This table contains 8 sheets that contain selenium together with their density of states near the Fermi level and energy above the bulk, each calculated with LDA as implemented in VASP.

| crystal | form | DOS within 0.2 eV of the Fermi level (states/eV per atom) | energy above the bulk (J/m²) |
|---|---|---|---|
| TiSe2 | 2 layers | 0.299 | 0.33 |
| ZrTeSe | 2 layers | 0.272 | 0.27 |
| TiSnSe2S2 | 2 layers | 0.230 | 0.24 |
| TaSe2 | 5 layers | 0.806 | 0.24 |
| CdSiTe2Se | 2 layers | 0.360 | 0.21 |
| HfSnSe2S2 | single layer | 0.197 | 0.19 |
| HfSnSeS3 | 2 layers | 0.145 | 0.19 |
| NbSeO | 2 layers | 1.188 | 0.15 |

Among the listed crystals, the energy above the bulk is highest for TiSe2 (0.33 J/m²) and lowest for NbSeO (0.15 J/m²). In this set of crystals, the energy above the bulk does not follow the density of states near the Fermi level in any clear way.